## Computed effective electron mass, volume per atom and effective hole mass for a set of crystals of space group P-4m2

Calculations with RPBE in GPAW gave the effective electron mass, volume per atom and effective hole mass of 6 crystals of space group P-4m2, which the table reports.

| crystal | electron mass (mₑ) | volume per atom (Å³) | hole mass (mₑ) |
|---|---|---|---|
| Li2Zn2AsP | 0.08 | 17.398 | 0.164 |
| MgZnTe2 | 0.13 | 33.019 | 0.303 |
| AlInP2 | 0.14 | 23.959 | 0.245 |
| CdZnS2 | 0.15 | 23.767 | 0.348 |
| GaAlP2 | 0.20 | 21.579 | 0.276 |
| ZnBeS2 | 0.30 | 17.768 | 0.466 |

Of all entries, MgZnTe2 has the largest volume per atom (33.019 Å³) and Li2Zn2AsP the smallest volume per atom (17.398 Å³). Within this table, knowing the effective electron mass of a crystal does not indicate its volume per atom.

RPBE tends to overestimate volumes slightly. The resulting densities are therefore slightly underestimated.